Calculated substitution energy, maximum atomic spin moment and distance to the site's neighbours of iron-doped crystals

Listed below are 8 iron-doped crystals, each with its substitution energy, maximum atomic spin moment and distance to the site's neighbours, all calculated with r2SCAN+rVV10 as implemented in VASP 6.6.1.

| crystal | crystal structure | defect | substitution energy (eV) | max. spin moment of an atom (μB) | mean distance to neighbours (Å) |
|---|---|---|---|---|---|
| NiTeSe | P3m1 | Fe-doped, cell of 27 atoms | 0.589 | 2.65 | 2.5354 |
| HfPt2SnSe8 | P2/m | Fe-doped, cell of 24 atoms | 0.614 | 2.49 | 2.5104 |
| PtSe2 | CdI2 type | Fe-doped, cell of 27 atoms | 0.712 | 1.24 | 2.4291 |
| WMoTe4 | P-6m2 | Fe-doped, cell of 24 atoms | 1.780 | 2.72 | 2.6734 |
| Mo2Te2SeS | P3m1 | Fe-doped, cell of 24 atoms | 1.780 | 2.56 | 2.6491 |
| WSe2 | P6_3/mmc | Fe-doped, cell of 24 atoms | 2.272 | 2.51 | 2.4781 |
| NbMoSe3S | P3m1 | Fe-doped, cell of 36 atoms | 2.712 | 2.17 | 2.4666 |
| ZrSe2 | CdI2 type | Fe-doped, cell of 27 atoms | 4.956 | 2.33 | 2.5108 |

As a rule, though with some exceptions, the crystals with a larger distance to the site's neighbours are also those with a larger maximum atomic spin moment. One departure concerns Fe-doped ZrSe2 and Fe-doped WSe2. With a distance to the site's neighbours of 2.5108 Å, Fe-doped ZrSe2 exceeds Fe-doped WSe2 (2.4781 Å), while its maximum atomic spin moment, at 2.33 μB, is smaller than that of Fe-doped WSe2, at 2.51 μB. Of the crystals in the table, 3 contain tellurium. Their mean distance to the site's neighbours is 2.6193 Å, while that of the remaining crystals is 2.4790 Å. Only neutral defects are treated here, and their energies are referenced to the pure elements with which atoms are exchanged.